# Computed elastic constant C13, elastic constant C33, elastic constant C11 and maximum zone-centre phonon frequency without LO shift of crystals that contain copper

Below are 7 crystals that contain copper. For each one, the table shows the elastic constant C13, elastic constant C33, elastic constant C11 and maximum zone-centre phonon frequency without LO shift that come out of our r2SCAN calculations in the unnamed code.

| crystal | C13 (GPa) | C33 (GPa) | C11 (GPa) | max. phonon at Γ, no LO shift (cm⁻¹) |
|---|---|---|---|---|
| LiCuS (P4_2/mmc) | 52.1 | 115 | 122 | 483 |
| TiZnCu2S4 (I-42m) | 71.7 | 103 | 107 | 411 |
| Al3CuPt (P3m1) | 72.0 | 318 | 230 | 377 |
| AlCu2Ru (P-3m1) | 93.3 | 335 | 288 | 323 |
| CuInS2 (P-4m2) | 62.4 | 94 | 124 | 306 |
| TiCu (P3m1) | 106.1 | 214 | 111 | 275 |
| Cu2AgRh (P3m1) | 105.4 | 257 | 263 | 246 |

If we scan the maximum zone-centre phonon frequency without LO shift column, LiCuS comes out on top and Cu2AgRh ends up at the bottom. When the maximum zone-centre phonon frequency without LO shift goes up, the elastic constant C13 mostly goes down. Take Al3CuPt and CuInS2. The maximum zone-centre phonon frequency without LO shift of Al3CuPt is higher, 377 cm⁻¹ against 306 cm⁻¹, but its elastic constant C13, 72.0 GPa, is higher than that of CuInS2, 62.4 GPa. Among these crystals, 3 contain sulfur. Their maximum zone-centre phonon frequency without LO shift averages 400 cm⁻¹, compared with 305 cm⁻¹ for the others.